The table lists distance to the site's neighbours and change in volume per atom for 10 point defects in crystals that contain indium, all calculated with PET-OMat-S+D3(BJ) in UPET.

```
crystal     crystal structure                                           defect  mean distance to neighbours (Å)  change in volume (%)
ScAl4InN6                  Cm                                           25% Cd                           2.2365                   8.6
YScInN3                  C2/m                                           25% Cd                           2.4777                   0.6
GaIn3Se3S                P3m1                       Zn-doped, cell of 32 atoms                           2.4933                  −0.8
GaInAsP                  Pmm2                       Cd-doped, cell of 32 atoms                           2.5641                  −0.3
In2SeS                  P-6m2                       As-doped, cell of 32 atoms                           2.6032                   0.7
GaInSeS                   R3m                       Cd-doped, cell of 28 atoms                           2.6297                  −0.6
Al3In2As5                  C2                       Pb-doped, cell of 30 atoms                           2.7314                   2.5
AlIn2Sb2As               Imm2  10% Se, −4.5% biaxial strain in the (001) plane                           2.7367                  −0.5
In4Te2SeS                P3m1                       Br-doped, cell of 32 atoms                           2.8795                   2.1
InSe                    P-6m2                                           25% Bi                           3.0026                   3.5
```

At the top of the range in distance to the site's neighbours stood InSe with 25% Bi with 3.0026 Å, and at the bottom ScAl4InN6 with 25% Cd with 2.2365 Å. Across these crystals, the distance to the site's neighbours showed no clear dependence on the change in volume per atom.